Results for crystals that contain bismuth: mean nearest-neighbour distance and density

This table contains mean nearest-neighbour distance and density of 19 crystals that contain bismuth. The values come from PBEsol calculations run in CP2K. Mean atomic masses are derived from the formulas, not from the calculations.

| crystal | structure | mean nearest-neighbour distance (Å) | mean atomic mass (u) | density (g/cm³) |
|---|---|---|---|---|
| AuBi | P4/mmm | 3.1299 | 203.0 | 14.3 |
| BaBiO3 | R-3 | 2.2971 | 78.9 | 7.7 |
| Ga4CdNiBi4 | C222 | 2.7361 | 128.6 | 8.6 |
| ScNiBi | half-Heusler | 2.6915 | 104.2 | 8.6 |
| TaVBi2O10 | Amm2 | 1.8939 | 57.8 | 5.5 |
| Bi3SbTe5Se | Cm | 3.0370 | 146.6 | 7.4 |
| KSrNbBiO6 | F-43m | 2.2026 | 52.5 | 5.9 |
| CoPdBiAs | Pmm2 | 2.5244 | 112.3 | 10.2 |
| TiBiO3 | cubic perovskite | 2.1350 | 61.0 | 8.3 |
| Cs3RbAg2Bi2F12 | P-4m2 | 2.4907 | 67.3 | 5.5 |
| TiAlBi2O6 | I4/m | 2.0495 | 58.9 | 8.4 |
| TiRuBi2O6 | R-3 | 2.0723 | 66.3 | 9.1 |
| Ba4Bi3 | I-43d | 3.5757 | 168.0 | 6.4 |
| NbBiO4 | Pnna | 1.9606 | 61.0 | 7.2 |
| La4BiSb3 | Pm-3m | 3.2602 | 141.2 | 6.8 |
| In5BiSb3P | R3m | 2.7671 | 117.9 | 5.7 |
| SrMnBi2 | I4/mmm | 3.1075 | 140.1 | 7.8 |
| Bi2SeO2 | I4/mmm | 2.5400 | 105.8 | 9.2 |
| BaBiO3 | cubic perovskite | 2.3914 | 78.9 | 7.6 |

A higher mean atomic mass mostly goes with a larger mean nearest-neighbour distance in this table. NbBiO4 and KSrNbBiO6 do not follow this tendency. NbBiO4 has the higher mean atomic mass (61.0 u against 52.5 u), but its mean nearest-neighbour distance is smaller (1.9606 Å against 2.2026 Å). Ba4Bi3 has the largest mean nearest-neighbour distance, at 3.5757 Å. TaVBi2O10 has the smallest, at 1.8939 Å.